**Computed density, maximum zone-centre phonon frequency without LO shift and Young's modulus of crystals of space group Cm**

For 15 crystals of space group Cm, the table gives density, maximum zone-centre phonon frequency without LO shift and Young's modulus. The values come from Stillinger-Weber calculations run in LAMMPS.

| crystal | density (g/cm³) | max. phonon at Γ, no LO shift (cm⁻¹) | Young's modulus (GPa) |
|---|---|---|---|
| Hg4TeSe3 | 8.2 | 211 | 46 |
| Hg6Te3SeS2 | 8.1 | 332 | 45 |
| Hg3SeS2 | 7.9 | 342 | 60 |
| ZnHg3Te4 | 7.6 | 254 | 43 |
| CdHg2Se3 | 7.4 | 241 | 59 |
| ZnCd2Hg3Te6 | 7.0 | 251 | 46 |
| Zn3Hg5Se4S4 | 7.0 | 418 | 68 |
| ZnCdHg4S6 | 6.7 | 411 | 70 |
| Zn2CdTe2Se | 5.7 | 306 | 66 |
| Cd4Te2SeS | 5.7 | 340 | 64 |
| Zn5Te4Se | 5.6 | 305 | 65 |
| Cd3TeSeS | 5.6 | 354 | 73 |
| Zn5Te3Se2 | 5.5 | 315 | 79 |
| Zn3Cd3SeS5 | 4.7 | 438 | 94 |
| Zn4TeS3 | 4.5 | 442 | 89 |

Hg4TeSe3 and Zn4TeS3 mark the two ends of the range in density, with 8.2 g/cm³ and 4.5 g/cm³. On the whole, Young's modulus runs against density: where the density is higher, the Young's modulus tends to be lower. Zn3Hg5Se4S4 and Cd4Te2SeS go against this: Zn3Hg5Se4S4 has the higher density of the two (7.0 g/cm³ against 5.7 g/cm³), yet its Young's modulus is higher, 68 GPa against 64 GPa. Likewise, ZnCdHg4S6 has a higher density than Zn5Te4Se, 6.7 g/cm³ compared with 5.6 g/cm³, while its Young's modulus is higher, with 70 GPa for ZnCdHg4S6 and 65 GPa for Zn5Te4Se. For the 8 entries that contain mercury, the mean density comes to 7.5 g/cm³, while the rest come to 5.3 g/cm³.